Using VASP 6.6.1 with PBEsol, the density and volume per atom were calculated for 11 crystals of space group I4_1/amd, and the results are collected below.

```
crystal   density (g/cm³)  volume per atom (Å³)
CdCu2                9.36                 14.16
Mn3GaCo4             8.79                 11.11
AgBiS2               7.38                 21.44
CoPtSi4              7.20                 14.08
In                   7.18                 26.55
NbSe2                6.62                 20.97
Sb2Se                6.38                 27.96
GaAlN2               5.84                  8.86
CeO2                 5.39                 17.67
Ti2C                 4.58                 13.03
BaNa4N2              2.83                 21.59
```

No clear relation between density and volume per atom is evident in this table. The density of a crystal is obtained by dividing its mean atomic mass by its volume per atom. If mass is given in u and volume in Å³, multiplication by 1.6605 converts the result to g/cm³. The density ranges from 2.83 g/cm³ for BaNa4N2 to 9.36 g/cm³ for CdCu2.